Using UPET, PET-MAD-S 1.6 calculations were carried out for 10 crystals that contain molybdenum. The table holds their calculated density, maximum zone-centre phonon frequency without LO shift and volume per atom.

```json
[
  {"crystal": "NaAlMo2O8", "structure": "P2", "density (g/cm³)": 4.717, "max. phonon at Γ, no LO shift (cm⁻¹)": 898, "volume per atom (Å³)": 10.850},
  {"crystal": "MoP2", "structure": "Cmc2_1", "density (g/cm³)": 5.897, "max. phonon at Γ, no LO shift (cm⁻¹)": 485, "volume per atom (Å³)": 14.820},
  {"crystal": "Ti2MoCN2", "structure": "I4/mmm", "density (g/cm³)": 6.527, "max. phonon at Γ, no LO shift (cm⁻¹)": 582, "volume per atom (Å³)": 9.825},
  {"crystal": "MoC2", "structure": "P6_222", "density (g/cm³)": 7.501, "max. phonon at Γ, no LO shift (cm⁻¹)": 724, "volume per atom (Å³)": 8.852},
  {"crystal": "Ti3Mo5", "structure": "C2/m", "density (g/cm³)": 8.159, "max. phonon at Γ, no LO shift (cm⁻¹)": 272, "volume per atom (Å³)": 15.857},
  {"crystal": "Nb3Mo2N5", "structure": "R-3m", "density (g/cm³)": 8.505, "max. phonon at Γ, no LO shift (cm⁻¹)": 539, "volume per atom (Å³)": 10.556},
  {"crystal": "TiW2MoSi5", "structure": "Cm", "density (g/cm³)": 8.678, "max. phonon at Γ, no LO shift (cm⁻¹)": 415, "volume per atom (Å³)": 13.860},
  {"crystal": "Ru3Mo3P2", "structure": "Pm", "density (g/cm³)": 9.507, "max. phonon at Γ, no LO shift (cm⁻¹)": 445, "volume per atom (Å³)": 14.258},
  {"crystal": "HfTa2MoC4", "structure": "R3m", "density (g/cm³)": 12.701, "max. phonon at Γ, no LO shift (cm⁻¹)": 650, "volume per atom (Å³)": 11.185},
  {"crystal": "PtWMo2", "structure": "Amm2", "density (g/cm³)": 15.227, "max. phonon at Γ, no LO shift (cm⁻¹)": 215, "volume per atom (Å³)": 15.562}
]
```

Where the volume per atom was larger, the maximum zone-centre phonon frequency without LO shift was usually lower. An exception appeared between NaAlMo2O8 and Ti2MoCN2. The volume per atom was 10.850 Å³ for NaAlMo2O8 and 9.825 Å³ for Ti2MoCN2, but the maximum zone-centre phonon frequency without LO shift was 898 cm⁻¹ and 582 cm⁻¹, so the maximum zone-centre phonon frequency without LO shift of NaAlMo2O8 was higher. Of all entries, NaAlMo2O8 gave the highest maximum zone-centre phonon frequency without LO shift (898 cm⁻¹) and PtWMo2 the lowest (215 cm⁻¹). For the 3 entries that contain carbon, the mean maximum zone-centre phonon frequency without LO shift came to 652 cm⁻¹. For the others it came to 467 cm⁻¹.